## The formation energy, density and mean nearest-neighbour distance of crystals of space group P-3m1 that contain sulfur

I ran PBE+D3(BJ) calculations in VASP for 17 crystals of space group P-3m1 that contain sulfur, and the table collects the resulting formation energy, density and mean nearest-neighbour distance.

| crystal | formation energy (eV/atom) | density (g/cm³) | mean nearest-neighbour distance (Å) |
|---|---|---|---|
| GaAuSeS | -0.14 | 7.5 | 2.45 |
| GeSnSe2S2 | -0.34 | 5.1 | 2.58 |
| PtMoS4 | -0.41 | 6.6 | 2.42 |
| Sn3Se4S2 | -0.41 | 5.5 | 2.67 |
| TaSn2Se2S4 | -0.61 | 5.9 | 2.58 |
| Ti2Pt3Se8S2 | -0.70 | 7.5 | 2.50 |
| NbReS4 | -0.78 | 6.3 | 2.42 |
| TiTeS | -0.95 | 5.2 | 2.53 |
| VMoS4 | -1.00 | 4.5 | 2.37 |
| Ta4MoS8 | -1.08 | 8.0 | 2.46 |
| Ta4NiS8 | -1.10 | 7.8 | 2.44 |
| Ti5Se8S2 | -1.18 | 5.2 | 2.50 |
| Ti2Se3S | -1.19 | 5.1 | 2.50 |
| Ti2TaSe2S4 | -1.23 | 5.4 | 2.45 |
| Hf5Se8S2 | -1.41 | 7.4 | 2.63 |
| Hf2Se3S | -1.43 | 7.4 | 2.62 |
| Hf2TiSe2S4 | -1.45 | 6.0 | 2.53 |

Knowing the mean nearest-neighbour distance of a crystal in this table does not help much in guessing its formation energy. The 3 crystals that contain hafnium average -1.43 eV/atom in formation energy. The remaining ones average -0.79 eV/atom.